Transverse speed of sound and density for a set of crystals that contain mercury

We ran PET-OMat-S calculations in UPET 0.3.1 for 14 crystals that contain mercury and report their transverse speed of sound and density in the following table.

```
crystal        structure  transverse speed of sound (km/s)  density (g/cm³)
Zn2CdHgO4           P3m1                               1.9             7.09
Cd4HgS5              R3m                               1.8             5.12
Cd5HgSeS5           P31m                               1.8             5.15
CuAg2HgAs2S6          P1                               1.7             5.08
Zn2CdHg3Te3S3         Cm                               1.7             6.26
ZnCd2Hg2Se5         Imm2                               1.6             6.24
Eu2AlHg          Heusler                               1.6             7.71
HgZnTe2           P6_3mc                               1.6             6.53
Cd4HgTe5            Imm2                               1.5             5.86
HgPd2Se3           P-3m1                               1.4             8.19
Hg5TeSe3S           Imm2                               1.4             7.45
Hg4TeSeS2             P1                               1.4             7.36
Hg4Te2SeS           C2/m                               1.3             9.28
ZnHg2Se3              C2                               1.1             7.15
```

- In most cases, the crystal with the higher density has the lower transverse speed of sound.
- Against the tendency, the transverse speed of sound of Zn2CdHgO4 is higher than that of Cd4HgTe5 (1.9 km/s against 1.5 km/s), even though Zn2CdHgO4 has the higher density (7.09 g/cm³ against 5.86 g/cm³).
- Averaged over the 6 crystals that contain cadmium, the density is 5.95 g/cm³. For the rest it is 7.34 g/cm³.
- Hg4Te2SeS has the highest density in the table, 9.28 g/cm³, and CuAg2HgAs2S6 the lowest, 5.08 g/cm³.